This table gives the Fermi velocity and mean nearest-neighbour distance for 9 crystals that contain gallium. The values come from calculations with PBE, done in Quantum ESPRESSO.

| crystal | mean Fermi velocity (×10⁵ m/s) | mean nearest-neighbour distance (Å) |
|---|---|---|
| AlGa (R-3m) | 13.80 | 2.883 |
| GaPb (NiAs type) | 9.62 | 2.897 |
| GaS (rock salt) | 8.25 | 2.635 |
| Ga2TeS (R-3m) | 8.00 | 2.759 |
| ZrGa3 (I4/mmm) | 7.20 | 2.767 |
| GaNiCuPd (F-43m) | 5.54 | 2.569 |
| MnGa (P4/mmm) | 5.09 | 2.650 |
| NbGa2 (P6/mmm) | 4.36 | 2.659 |
| GaAgO2 (P3m1) | 1.28 | 1.960 |

The mean nearest-neighbour distance ranges from 1.960 Å for GaAgO2 to 2.897 Å for GaPb. The table shows a link between the two properties. A higher Fermi velocity mostly comes with a larger mean nearest-neighbour distance. Compare GaS with ZrGa3. The Fermi velocity is higher for GaS (8.25 ×10⁵ m/s) than for ZrGa3 (7.20 ×10⁵ m/s). Still, the mean nearest-neighbour distance of GaS is smaller, at 2.635 Å against 2.767 Å. GaNiCuPd is another exception. Its Fermi velocity is higher than that of NbGa2, at 5.54 ×10⁵ m/s against 4.36 ×10⁵ m/s. Yet its mean nearest-neighbour distance is smaller, at 2.569 Å against 2.659 Å.